**The minimum direct gaps of crystals of three elements as calculated**

The table below lists the minimum direct gaps of 9 crystals of three elements, as I calculated them with Hartree-Fock in VASP 6.6.1. Before the calculations, the crystal structures had been relaxed with HSE06. No calculation was needed for the mean atomic mass, since the formula fixes it.

| crystal | minimum direct gap (eV) | mean atomic mass (u) |
|---|---|---|
| In2Ge2O7 (C2/m) | 12.84 | 44.26 |
| Ba3CdO4 (Amm2) | 9.05 | 73.55 |
| AlAgO2 (P6_3/mmc) | 11.91 | 41.71 |
| Ba3SnO4 (Amm2) | 9.43 | 74.34 |
| InAgO2 (P6_3/mmc) | 10.80 | 63.67 |
| Ba3PbO4 (Amm2) | 9.45 | 85.40 |
| ScAgO2 (P6_3/mmc) | 11.92 | 46.21 |
| Pt8SeS7 (P1) | 9.38 | 116.50 |
| Nb2MoO8 (Cmm2) | 10.92 | 37.25 |

No crystal here has a minimum direct gap above that of In2Ge2O7 (12.84 eV) or below that of Ba3CdO4 (9.05 eV). I find that a larger minimum direct gap usually goes with a lower mean atomic mass here. One deviation concerns In2Ge2O7 and Nb2MoO8: with 12.84 eV against 10.92 eV, In2Ge2O7 has the larger minimum direct gap, yet its mean atomic mass, 44.26 u, is higher than the 37.25 u of Nb2MoO8. The same break occurs between Ba3PbO4 and Ba3CdO4, too. In my data Ba3PbO4 has a minimum direct gap of 9.45 eV and Ba3CdO4 one of 9.05 eV, so the minimum direct gap of Ba3PbO4 is larger. Even so, the mean atomic mass of Ba3PbO4 comes out at 85.40 u, which is higher than the 73.55 u of Ba3CdO4. For the crystals that contain barium, 3 in all, the minimum direct gap averages 9.31 eV, while the others average 11.29 eV.